Band gap and lattice parameter a, computed for crystals of space group Pmm2 that contain arsenic

The following table gives band gap and lattice parameter a for 6 crystals of space group Pmm2 that contain arsenic, as calculated by SIESTA at the PBE+D3(BJ) level. The mean atomic mass is not a calculated result. It follows from the chemical formula.

\begin{tabular}{lrrr}
\hline
crystal & band gap (eV) & mean atomic mass (u) & a (Å) \\
\hline
AlGaIn2Sb2As2 & 0.000 & 90 & 4.3214 \\
GaIn3Sb2As2 & 0.000 & 101 & 4.4133 \\
Al2GaInSb2As2 & 0.299 & 79 & 4.2842 \\
GaInAsP & 0.339 & 73 & 4.0842 \\
Al3GaSb2As2 & 0.650 & 68 & 4.2049 \\
CaMgAsI & 1.169 & 67 & 4.5100 \\
\hline
\end{tabular}

Lattice parameter a: maximum 4.5100 Å for CaMgAsI, minimum 4.0842 Å for GaInAsP. Lattice parameter a and mean atomic mass show no clear relation in this table. Whether each crystal can be synthesised is not determined by calculations of this kind, and some of them are hypothetical.